### Record of distance to the site's neighbours and change in volume per atom for gallium-doped crystals that contain silicon

Calculated values of distance to the site's neighbours and change in volume per atom for 14 gallium-doped crystals that contain silicon are given below. All runs used r2SCAN in VASP 6.6.1.

| crystal | crystal structure | defect | mean distance to neighbours (Å) | change in volume (%) |
|---|---|---|---|---|
| Si4GeSn | P3m1 | Ga-doped, cell of 36 atoms | 2.388 | -1.5 |
| Mg2Si | antifluorite | Ga-doped, cell of 24 atoms | 2.689 | -0.9 |
| SiS2 | I-42d | Ga-doped, cell of 24 atoms | 2.276 | 0.1 |
| SrSi2 | P4_132 | Ga-doped, cell of 24 atoms | 2.449 | 0.4 |
| Ru4SiGe3 | R3 | Ga-doped, cell of 32 atoms | 2.516 | 0.4 |
| Ir2Si3 | P-3m1 | Ga-doped, cell of 30 atoms | 2.562 | 0.5 |
| MnCo2Si | Heusler | Ga-doped, cell of 32 atoms | 2.468 | 0.5 |
| CaSi2 | R-3m | Ga-doped, cell of 24 atoms | 2.412 | 0.9 |
| Si2GeN4 | Pm | Ga-doped, cell of 28 atoms | 1.859 | 0.9 |
| Si3Ge3N8 | Pm | Ga-doped, cell of 28 atoms | 1.871 | 1.0 |
| SiC | wurtzite | Ga-doped, cell of 36 atoms | 2.001 | 1.1 |
| Al2SiO5 | Pnnm | Ga-doped, cell of 32 atoms | 1.997 | 1.2 |
| ScNbSi2O8 | I-4m2 | Ga-doped, cell of 36 atoms | 1.797 | 2.2 |
| MgZnSiO4 | Cm | Ga-doped, cell of 28 atoms | 1.864 | 2.6 |

Of the crystals in the table, Ga-doped Mg2Si had the largest distance to the site's neighbours (2.689 Å) and Ga-doped ScNbSi2O8 the smallest distance to the site's neighbours (1.797 Å). Crystals with a larger change in volume per atom mostly had a smaller distance to the site's neighbours. Ga-doped Ir2Si3 and Ga-doped Si4GeSn were one exception. Although Ga-doped Ir2Si3 had the larger change in volume per atom (0.5 %, against -1.5 % for Ga-doped Si4GeSn), its distance to the site's neighbours of 2.562 Å was larger than the 2.388 Å of Ga-doped Si4GeSn. The mean distance to the site's neighbours was 1.886 Å among the 3 crystals that contain oxygen and 2.317 Å among the rest.